**The band gaps of crystals of four elements**

For 10 crystals of four elements, we calculated the band gaps with LDA, using GPAW 26.7.0. The results are collected in the table that follows. The crystal structures used here had been relaxed beforehand with a different method, PBEsol. Unlike the other columns, the mean atomic mass requires no calculation of the crystal. The formula alone fixes it.

```
crystal     structure  mean atomic mass (u)  band gap (eV)
BaTiFe2O6          R3                    39          0.559
LiAgSnN2        P-4m2                    52          0.000
Si2GePb3N8         Pm                    62          0.000
AlInB6N8           Cm                    20          1.903
TiNi2MoSi2     Pmc2_1                    53          0.000
KLiBi2O6           R3                    56          0.317
ZrNbPb2O6      P4/mmm                    69          0.000
Zn2SiSnO6          R3                    37          2.321
Zr2TiWO8           Pm                    45          0.000
ScZnGaO4         Imma                    35          2.641
```

The band gap and the mean atomic mass are broadly linked in an inverse way, in that crystals with a larger band gap mostly show a lower mean atomic mass. The tendency does not hold everywhere. Compared with Zr2TiWO8, KLiBi2O6 has a larger band gap (0.317 eV against 0.000 eV) but a higher mean atomic mass (56 u against 45 u).